## Computed elastic constant C13, mean nearest-neighbour distance and density, crystals of space group P-4m2

The table below lists the elastic constant C13, mean nearest-neighbour distance and density of 15 crystals of space group P-4m2, which I calculated with PBE in GPAW.

```
crystal     C13 (GPa)  mean nearest-neighbour distance (Å)  density (g/cm³)
Si3Ge           51.82                                2.390              3.1
GaAlAs2         46.53                                2.487              4.3
AlBAs2          56.44                                2.237              4.2
ZrHfO4          55.64                                2.077              8.1
B2SbAs          59.55                                2.157              5.7
HgCdSe2         38.65                                2.689              6.5
Ge3Sn           35.19                                2.566              5.2
AlGaIn2As4      41.17                                2.547              4.9
LiInTe2         19.34                                2.777              4.6
HfSiC2         123.48                                2.009              7.2
Al2SbP          45.98                                2.493              3.4
GeC3           127.86                                1.731              5.1
NbSiC2         141.88                                1.976              4.8
ScZnInC2        37.60                                2.269              5.3
Si3C            81.33                                2.072              2.7
```

Of all entries, NbSiC2 comes out with the highest elastic constant C13 (141.88 GPa). The lowest elastic constant C13 is that of LiInTe2, at 19.34 GPa. On the whole, the elastic constant C13 is lower where the mean nearest-neighbour distance is larger. I note Al2SbP against ScZnInC2 as an exception: the mean nearest-neighbour distance is 2.493 Å vs. 2.269 Å, so the mean nearest-neighbour distance of Al2SbP is larger, while its elastic constant C13, 45.98 GPa, is higher than the 37.60 GPa I get for ScZnInC2. Averaged over the 5 crystals that contain carbon, the elastic constant C13 is 102.43 GPa. For the rest it is 45.03 GPa.